### Calculated mean nearest-neighbour distance and surface energy for films that contain ruthenium

We calculated mean nearest-neighbour distance and surface energy for 14 films that contain ruthenium with PET-MAD-S 1.6 in UPET, and the results are collected in the table below.

\begin{tabular}{lrrrr}
\hline
crystal & crystal structure & film & mean nearest-neighbour distance (Å) & surface energy (J/m²) \\
\hline
VRuO4(010) & Cmmm & 6.6 Å & 1.829 & 0.6 \\
RuTe2(001) & Pa-3 & 6.4 Å & 2.589 & 0.9 \\
RuTeSe(010) & Pmn2\_1 & 12.3 Å & 2.491 & 1.0 \\
RuSe2(001) & Pa-3 & 5.9 Å & 2.418 & 1.1 \\
Ru2AsP(100) & Pmn2\_1 & 9.6 Å & 2.339 & 1.5 \\
LaPdRuSn2(100) & I-4m2 & 6.7 Å & 2.678 & 1.2 \\
Ru2B3(10-10) & P6\_3/mmc & 7.5 Å & 1.999 & 2.9 \\
Al3Ru2(110) & I4/mmm & 8.7 Å & 2.520 & 2.3 \\
AlRu(110) & CsCl type & 12.6 Å & 2.564 & 2.5 \\
TiTaRu2(110) & P4/mmm & 6.5 Å & 2.645 & 2.5 \\
RuMo(11-20) & WC type & 8.3 Å & 2.611 & 2.8 \\
RuWP2(010) & Pmn2\_1 & 11.6 Å & 2.414 & 2.4 \\
TiRu(110) & CsCl type & 10.8 Å & 2.598 & 2.8 \\
Al2Ru(110) & antifluorite & 12.2 Å & 2.474 & 1.4 \\
\hline
\end{tabular}

There is no obvious pattern connecting surface energy with mean nearest-neighbour distance in the table. The highest surface energy in the table belongs to Ru2B3(10-10), at 2.9 J/m², and the lowest to VRuO4(010), at 0.6 J/m².